Computed shear modulus, volume per atom and formation energy of crystals that contain niobium

The table lists 10 crystals that contain niobium. For each, it gives the shear modulus, volume per atom and formation energy. The values were calculated with SevenNet-0 in SevenNet.

```
crystal    structure  shear modulus (GPa)  volume per atom (Å³)  formation energy (eV/atom)
TaNbWP3         Amm2                   67                  15.4                      -0.768
LuScNb2O8         P2                   50                  12.4                      -3.099
NbAsO4          Cmmm                   64                  12.4                      -1.767
Hf2NbWC4        C2/m                  111                  11.7                      -0.640
Ta2NbN3           P3                   81                  11.6                      -0.956
Nb2CN           Imm2                  134                  11.5                      -0.553
Ta4NbVN6         P-6                   69                  11.4                      -0.911
TiNb2C3         Immm                  131                  11.0                      -0.682
NbW2CN2           Cm                  119                  10.7                      -0.355
NbVN2           Pmm2                  106                  10.2                      -0.888
```

A higher formation energy generally went with a higher shear modulus. This was a tendency, not a strict rule. Compare TaNbWP3 with Ta2NbN3. The formation energy of TaNbWP3 was -0.768 eV/atom, that of Ta2NbN3 was -0.956 eV/atom. The shear modulus came to 67 GPa and 81 GPa. So the shear modulus of TaNbWP3 was lower, against the tendency. The shear modulus ranged from 50 GPa for LuScNb2O8 to 134 GPa for Nb2CN.